# Computed surface energy and mean nearest-neighbour distance of films with (11-20) faces

For 16 films with (11-20) faces, the surface energy and mean nearest-neighbour distance given below were computed with UPET at the PET-MAD-S 1.6+D3(BJ) level.

```
crystal             crystal structure   film  surface energy (J/m²)  mean nearest-neighbour distance (Å)
ZnSiN2(11-20)                    P3m1  6.1 Å                   1.50                                 1.74
CdSiN2(11-20)                     R3m  4.7 Å                   1.06                                 1.80
InBSbP(11-20)                    P3m1  3.9 Å                   0.68                                 2.12
NaSnN(11-20)                   P6_3mc  8.3 Å                   1.01                                 2.17
In2CS(11-20)                     P3m1  7.6 Å                   0.99                                 2.24
Zn3Cd2S5(11-20)                   R3m  5.9 Å                   0.61                                 2.32
Al2GaP3(11-20)                   P3m1  5.8 Å                   1.17                                 2.32
AlGa3As3P(11-20)                  R3m  6.0 Å                   0.95                                 2.39
CaGa2P2(11-20)               P6_3/mmc  5.8 Å                   1.17                                 2.40
Al3Ga2As5(11-20)                  R3m  8.1 Å                   0.93                                 2.43
Zn2Cd3Te3S2(11-20)                R3m  4.3 Å                   0.31                                 2.49
AlIn2Sb2As(11-20)                P3m1  6.7 Å                   0.68                                 2.64
Hg2TeSe(11-20)                    R3m  4.6 Å                   0.25                                 2.65
Ag2IBr(11-20)                     R3m  8.9 Å                   0.17                                 2.70
CaCd2As2(11-20)                 P-3m1  8.7 Å                   0.93                                 2.72
HgCdTe2(11-20)                    R3m  4.7 Å                   0.30                                 2.76
```

In general, the mean nearest-neighbour distance is smaller where the surface energy is higher, although the relation is not strict. This tendency is not without exceptions. Although CaGa2P2(11-20) has the higher surface energy (1.17 J/m² against 0.68 J/m² for InBSbP(11-20)), its mean nearest-neighbour distance of 2.40 Å is larger than that of InBSbP(11-20), 2.12 Å. Another deviation is found for CaCd2As2(11-20) relative to Zn2Cd3Te3S2(11-20). Despite a higher surface energy (0.93 J/m² versus 0.31 J/m²), CaCd2As2(11-20) has a mean nearest-neighbour distance of 2.72 Å, which is larger than the 2.49 Å obtained for Zn2Cd3Te3S2(11-20). The 3 crystals that contain tellurium have a mean surface energy of 0.29 J/m², compared with 0.91 J/m² for the remaining entries. Of all entries, ZnSiN2(11-20) shows the highest surface energy, 1.50 J/m², whereas the surface energy of Ag2IBr(11-20), 0.17 J/m², is the lowest.